# Crystals that contain sulfur: calculated formation energy, shear modulus and band gap

This table collects calculated formation energy, shear modulus and band gap for 8 crystals that contain sulfur, obtained with PBE+D3(BJ) in VASP.

```
crystal    structure  formation energy (eV/atom)  shear modulus (GPa)  band gap (eV)
Sb4Se3S3        P2/m                     −0.2943                25.44          0.000
ZrS2       CdI2 type                     −1.6622                28.07          0.654
HfSeS         P2_1/m                     −1.5146                26.71          0.537
NbSeSBr2          Cm                     −0.9498                15.46          1.043
ZrHf2Se5S         Cm                     −1.3963                26.90          0.288
Au2WS4         P-42m                     −0.2139                17.18          0.729
Ga4Se3S           Pm                     −0.5933                19.59          0.954
ZrHfSeS3        P3m1                     −1.5898                27.78          0.397
```

In this table, the formation energy tends to fall as the shear modulus rises. The tendency does not hold for Sb4Se3S3 and NbSeSBr2. With 25.44 GPa against 15.46 GPa, Sb4Se3S3 leads in shear modulus, while its formation energy of −0.2943 eV/atom is higher than the −0.9498 eV/atom of NbSeSBr2. A mean shear modulus of 27.58 GPa holds for the 3 crystals that contain zirconium, and a mean of 20.88 GPa for all others.